**Formation energy, lattice parameter a and density of states near the Fermi level of crystals of space group P3m1 that contain carbon**

We calculated the formation energy, lattice parameter a and density of states near the Fermi level of 9 crystals of space group P3m1 that contain carbon with PBEsol, using Quantum ESPRESSO 7.5, and the results are collected in the table.

```
crystal    formation energy (eV/atom)  a (Å)  DOS within 0.2 eV of the Fermi level (states/eV per atom)
NbWCO                         -0.5569   3.01                                                      0.824
Nb2WCN2                       -0.9155   2.92                                                      0.197
HfCrCN                        -0.5287   2.89                                                      0.406
SiGeC                          1.1782   3.57                                                      0.230
Ge6SnC                         0.2634   3.89                                                      0.064
TiTaSi2C4                     -0.0628   3.20                                                      0.297
SnGeSiC                        0.3834   3.70                                                      0.066
Hf3VC2N2                      -0.7688   3.06                                                      0.725
WMoCO                         -0.3068   2.94                                                      0.374
```

- The formation energy and the lattice parameter a tend to move together. A higher formation energy usually comes with a larger lattice parameter a, but not in every case.
- The tendency does not always hold. For HfCrCN the formation energy is -0.5287 eV/atom, for Hf3VC2N2 it is -0.7688 eV/atom. The lattice parameter a of HfCrCN is 2.89 Å, which is smaller than the 3.06 Å of Hf3VC2N2.
- Likewise, when we compare SiGeC with Ge6SnC, SiGeC has the higher formation energy of the two, at 1.1782 eV/atom versus 0.2634 eV/atom, whereas its lattice parameter a, 3.57 Å, is smaller than that of Ge6SnC, which is 3.89 Å.
- The largest lattice parameter a in the table belongs to Ge6SnC, at 3.89 Å, and the smallest to HfCrCN, at 2.89 Å.